The change in volume per atom and distance to the site's neighbours in this table were calculated for 18 point defects in crystals that contain molybdenum with PBE+D3(BJ). The calculations were run in the unnamed plane-wave code.

| crystal | crystal structure | defect | change in volume (%) | mean distance to neighbours (Å) |
|---|---|---|---|---|
| Ta2Mo2Te3S5 | Cm | 12.5% In | 1.5 | 2.54 |
| WMoTe2Se2 | P3m1 | Sc-doped, cell of 24 atoms | 2.0 | 2.72 |
| Mo4SeS7 | Cm | 7.14% Cl | -0.1 | 2.49 |
| W2Mo2Se7S | Cm | 25% V | -0.7 | 2.47 |
| Mo4Se5S3 | Cm | Sb-doped, cell of 24 atoms | 3.4 | 2.65 |
| WMoSeS3 | P3m1 | Fe-doped, cell of 24 atoms | -0.5 | 2.33 |
| TaMoSe4 | P-6m2 | I-doped, cell of 24 atoms | 0.5 | 2.74 |
| Nb2WMoS8 | Pmm2 | Sb-doped, cell of 48 atoms | 1.1 | 2.57 |
| Mo2Te3Se | P3m1 | Bi-doped, cell of 24 atoms | 1.2 | 2.81 |
| NbWMo2S8 | P-6m2 | In-doped, cell of 48 atoms | 1.7 | 2.55 |
| Mo4Se3S5 | P3m1 | 5% As | -0.3 | 2.53 |
| NbMo3S8 | Imm2 | 3.12% N | -0.2 | 2.00 |
| W3MoS8 | P-6m2 | Sc-doped, cell of 48 atoms | 0.7 | 2.47 |
| NbMoSe2S2 | P-6m2 | 12.5% Cl | -1.4 | 2.46 |
| WMo3S8 | Pmm2 | Sb-doped, cell of 24 atoms | 2.2 | 2.77 |
| NbMoS4 | Cm | 25% Ta | 0.2 | 2.44 |
| VMoS4 | P-3m1 | 4.17% Br | 0.0 | 2.60 |
| TaMoS4 | P-6m2 | I-doped, cell of 24 atoms | 3.7 | 2.81 |

In general, the distance to the site's neighbours tends to be larger where the change in volume per atom is larger, though not in every case. In-doped NbWMo2S8 goes against this trend. Its change in volume per atom is larger than that of I-doped TaMoSe4, 1.7 % against 0.5 %. Yet its distance to the site's neighbours is smaller, 2.55 Å against 2.74 Å. Of all entries, NbMoSe2S2 with 12.5% Cl has the smallest change in volume per atom at -1.4 %, and I-doped TaMoS4 the largest at 3.7 %. The 3 crystals that contain tantalum have a mean change in volume per atom of 1.9 %, and the others one of 0.6 %.